# Calculated minimum direct gap, formation energy and volume per atom for crystals of three elements

The table gives calculated values of the minimum direct gap, formation energy and volume per atom for 7 crystals of three elements. The calculations were done in VASP with PBEsol. The mean atomic mass is included for comparison. It is found from the formula rather than from the calculations.

<table>
<tr><th>crystal</th><th>structure</th><th>mean atomic mass (u)</th><th>minimum direct gap (eV)</th><th>formation energy (eV/atom)</th><th>volume per atom (Å³)</th></tr>
<tr><td>ZnPb2Te3</td><td>I-4m2</td><td>143.76</td><td>0.72</td><td>-0.1478</td><td>38.78</td></tr>
<tr><td>NbInO4</td><td>P-4m2</td><td>45.29</td><td>2.33</td><td>-2.2498</td><td>11.15</td></tr>
<tr><td>Sc2TeO6</td><td>R-3</td><td>34.83</td><td>2.91</td><td>-2.4560</td><td>14.64</td></tr>
<tr><td>Ti3GeO8</td><td>C2</td><td>28.69</td><td>3.56</td><td>-2.7070</td><td>23.39</td></tr>
<tr><td>Sc5AlN6</td><td>P-6m2</td><td>27.98</td><td>1.37</td><td>-1.8048</td><td>12.69</td></tr>
<tr><td>Si3SnO8</td><td>Cmmm</td><td>27.58</td><td>3.32</td><td>-2.4549</td><td>8.88</td></tr>
<tr><td>Li4GeO4</td><td>Cmcm</td><td>18.27</td><td>4.22</td><td>-2.0654</td><td>9.58</td></tr>
</table>

ZnPb2Te3 has the largest volume per atom in the table (38.78 Å³), while the smallest volume per atom belongs to Si3SnO8 (8.88 Å³). On the whole, the mean atomic mass tends to be higher where the volume per atom is larger. Ti3GeO8 and NbInO4 go against this tendency. Ti3GeO8 has the larger volume per atom of the two (23.39 Å³ against 11.15 Å³), but its mean atomic mass (28.69 u) is lower than that of NbInO4 (45.29 u).